# Calculated volume per atom and density for crystals of 5 elements

Listed below are the volume per atom and density of 9 crystals of 5 elements, as calculated with SevenNet-l3i5+D3(BJ) in SevenNet. Keep in mind that the mean atomic mass comes from the chemical formula, not from the calculations.

| crystal | structure | volume per atom (Å³) | density (g/cm³) | mean atomic mass (u) |
|---|---|---|---|---|
| MgZn2Hg2Te3S2 | Pm | 27.921 | 6.0 | 100.32 |
| Al2GaInSbAs3 | Cm | 25.937 | 4.7 | 73.13 |
| KSrCO3F | P-6m2 | 16.274 | 3.0 | 29.39 |
| Ba4ZrHf2PbO12 | I4/mmm | 15.049 | 7.7 | 69.84 |
| BaNaCeSbO6 | F-43m | 15.008 | 5.7 | 51.82 |
| BaSr4Ta2Nb2O15 | P3m1 | 13.781 | 6.4 | 53.15 |
| BaSrTiSnO6 | I-4 | 13.216 | 6.1 | 48.75 |
| H3C4S2NO | P-1 | 12.427 | 1.8 | 13.20 |
| Y2AlGa3In2O12 | R3 | 11.592 | 6.0 | 41.78 |

On the whole, a higher mean atomic mass tends to come with a larger volume per atom. This does not hold for BaSr4Ta2Nb2O15 and KSrCO3F. The mean atomic mass of BaSr4Ta2Nb2O15 is higher (53.15 u against 29.39 u), but its volume per atom of 13.781 Å³ is smaller than the 16.274 Å³ of KSrCO3F.